# Table of volume per atom and density for crystals of space group Amm2

The table lists the volume per atom and density of 10 crystals of space group Amm2, calculated with PBEsol in Quantum ESPRESSO 7.5. Mean atomic masses in the table follow from the formulas and are not outputs of the calculations.

<table>
<tr><th>crystal</th><th>volume per atom (Å³)</th><th>density (g/cm³)</th><th>mean atomic mass (u)</th></tr>
<tr><td>ZrW2MoN2</td><td>12.96</td><td>12.443</td><td>97.1</td></tr>
<tr><td>NiPd3Pt2Si3</td><td>13.53</td><td>11.625</td><td>94.7</td></tr>
<tr><td>Ti2TaNiPd2Ge3</td><td>14.73</td><td>9.594</td><td>85.1</td></tr>
<tr><td>NbGaPb2O6</td><td>12.66</td><td>8.829</td><td>67.3</td></tr>
<tr><td>NbAlPb2O6</td><td>12.14</td><td>8.624</td><td>63.0</td></tr>
<tr><td>ZrSnPb2O6</td><td>14.06</td><td>8.505</td><td>72.0</td></tr>
<tr><td>NbInPb2O6</td><td>14.33</td><td>8.324</td><td>71.8</td></tr>
<tr><td>Hg4SiPbP4</td><td>23.18</td><td>8.320</td><td>116.2</td></tr>
<tr><td>GaIn3As3P</td><td>26.11</td><td>5.325</td><td>83.7</td></tr>
<tr><td>NbSi3Ge2C2</td><td>15.59</td><td>4.613</td><td>43.3</td></tr>
</table>

Crystals with a larger volume per atom generally have a lower density. NiPd3Pt2Si3 has a larger volume per atom than NbAlPb2O6 (13.53 Å³ against 12.14 Å³), yet its density is higher, at 11.625 g/cm³ against 8.624 g/cm³. A larger volume per atom would by itself lower the density of NiPd3Pt2Si3 relative to NbAlPb2O6. Its atoms, however, are heavier on average (94.7 u against 63.0 u), and this makes NiPd3Pt2Si3 the denser crystal. The tendency is also broken by Ti2TaNiPd2Ge3 and ZrSnPb2O6, since the larger volume per atom belongs to Ti2TaNiPd2Ge3 (14.73 Å³, against 14.06 Å³ for ZrSnPb2O6) while Ti2TaNiPd2Ge3 has the higher density (9.594 g/cm³, against 8.505 g/cm³). Ti2TaNiPd2Ge3 is denser than ZrSnPb2O6 despite occupying more volume per atom. Its atoms are heavier on average, with a mean atomic mass of 85.1 u compared with 72.0 u, and this accounts for the difference. In the series NbAlPb2O6 12.14 Å³, NbGaPb2O6 12.66 Å³, NbInPb2O6 14.33 Å³, where one element moves down its group of the periodic table, the volume per atom rises at each step. The mean volume per atom is 13.30 Å³ for the 4 crystals that contain oxygen and 17.68 Å³ for all other crystals in the table. The volume per atom ranges from 12.14 Å³ for NbAlPb2O6 to 26.11 Å³ for GaIn3As3P.